**Density and mean nearest-neighbour distance for a set of crystals that contain boron**

For 11 crystals that contain boron, density and mean nearest-neighbour distance were computed with SevenNet at the SevenNet-0 level and are collected below. Unlike the other columns, the mean atomic mass comes from the formula alone.

| crystal | density (g/cm³) | mean atomic mass (u) | mean nearest-neighbour distance (Å) |
|---|---|---|---|
| AlB3P2N2 (P3m1) | 3.12 | 18.7 | 1.780 |
| Y2Al5BN8 (P3m1) | 3.79 | 27.2 | 1.874 |
| Al2GaBN4 (Pm) | 4.11 | 23.8 | 1.748 |
| SrSnB2O6 (R-3) | 4.37 | 32.4 | 1.574 |
| Al4BSb5 (Imm2) | 4.41 | 72.8 | 2.531 |
| B2SbP (P3m1) | 4.80 | 43.6 | 2.058 |
| CeB2C2 (P4/mbm) | 5.71 | 37.2 | 1.772 |
| CrB (I4_1/amd) | 6.23 | 31.4 | 1.970 |
| AgB (P6_3/mmc) | 7.72 | 59.3 | 2.035 |
| Co2B (I4/mcm) | 8.20 | 42.9 | 2.127 |
| Hf2TaNbB8 (Pmmm) | 10.32 | 59.8 | 2.028 |

With 2.531 Å, the mean nearest-neighbour distance of Al4BSb5 is the largest in the set. At the other end, SrSnB2O6 has 1.574 Å. A larger mean nearest-neighbour distance mostly goes with a higher mean atomic mass, though not in every case. An exception is AlB3P2N2, whose mean nearest-neighbour distance of 1.780 Å exceeds that of SrSnB2O6 (1.574 Å), yet whose mean atomic mass (18.7 u) is lower than that of SrSnB2O6 (32.4 u). Co2B and Hf2TaNbB8 also deviate from this trend. Although Co2B has the larger mean nearest-neighbour distance (2.127 Å against 2.028 Å for Hf2TaNbB8), its mean atomic mass is lower, at 42.9 u compared with 59.8 u.